Table of densities of states near the Fermi level for crystals that contain silicon

Calculated with PBEsol in CP2K 2026.2: densities of states near the Fermi level for 8 crystals that contain silicon. Relaxation of the structures was done earlier, with PBE. The mean atomic mass is fixed by the formula and is not a result of the runs.

```
crystal             mean atomic mass (u)  DOS within 0.2 eV of the Fermi level (states/eV per atom)
BaMg4Si3 (P4/mmm)                   39.9                                                      0.175
ZrTiSi4 (F222)                      41.9                                                      0.354
PdSi2 (P6_3/mmc)                    54.2                                                      0.431
CoAgSi2 (Pmn2_1)                    55.7                                                      0.410
CoIrRuSi6 (I4mm)                    57.9                                                      0.435
PdPtSiGe (P2_1)                    100.6                                                      0.261
Y2Re4SiGeC2 (Amm2)                 104.7                                                      0.482
Pt4SiGe3 (Pm)                      128.3                                                      0.459
```

Density of states near the Fermi level is highest for Y2Re4SiGeC2 (0.482 states/eV per atom) and lowest for BaMg4Si3 (0.175 states/eV per atom). Crystals with a higher mean atomic mass mostly have a higher density of states near the Fermi level, with some exceptions. One exception: the mean atomic mass of PdPtSiGe is higher than that of PdSi2, 100.6 u against 54.2 u, yet its density of states near the Fermi level, 0.261 states/eV per atom, is lower than 0.431 states/eV per atom.